Below are the density, mean nearest-neighbour distance and band gap of 17 crystals that contain gallium. They were calculated with HISS. The program was the unnamed code.

| crystal | structure | density (g/cm³) | mean nearest-neighbour distance (Å) | band gap (eV) |
|---|---|---|---|---|
| Ga2O3 | C2/m | 6.0 | 1.8497 | 5.5 |
| GaN | wurtzite | 6.2 | 1.9320 | 4.2 |
| AlGaAu2O4 | R-3m | 10.1 | 1.9843 | 2.1 |
| Ga4C3 | R-3m | 6.2 | 1.9937 | 1.5 |
| Al2Ga4P3N3 | P3m1 | 4.3 | 2.0490 | 0.6 |
| GaN | rock salt | 7.6 | 2.0895 | 2.7 |
| Ga2TeSeS | Cc | 4.6 | 2.3708 | 3.2 |
| GaCuSe2 | I-42d | 5.5 | 2.4139 | 2.0 |
| GaAs | wurtzite | 5.4 | 2.4397 | 1.8 |
| Ga6SbAs4P | P3m1 | 5.3 | 2.4402 | 0.7 |
| GaNi4Sn2Sb | I4/mmm | 8.3 | 2.4709 | 0.0 |
| AlGaBSb3 | Imm2 | 5.3 | 2.4871 | 0.8 |
| Ga2Ag2TeSe3 | C2 | 5.7 | 2.4960 | 1.8 |
| Ga2CuAgTe2Se2 | C2 | 5.8 | 2.5085 | 1.7 |
| GaP | rock salt | 5.1 | 2.5433 | 0.0 |
| Sc2Ga4FeGe2 | I4/mmm | 6.3 | 2.5520 | 0.0 |
| Ti3Ga | Cu3Au type | 5.5 | 2.8313 | 0.0 |

In most cases, the crystal with the larger mean nearest-neighbour distance has the smaller band gap. Ga2Ag2TeSe3 and Al2Ga4P3N3 go against this tendency. The mean nearest-neighbour distance of Ga2Ag2TeSe3 is larger, at 2.4960 Å against 2.0490 Å. Yet its band gap is larger, at 1.8 eV against 0.6 eV. The comparison of GaCuSe2 with Ga4C3 also runs against the tendency. The mean nearest-neighbour distance is 2.4139 Å for GaCuSe2 and 1.9937 Å for Ga4C3, so it is larger for GaCuSe2. The band gap is 2.0 eV for GaCuSe2 and 1.5 eV for Ga4C3, so it is larger for GaCuSe2.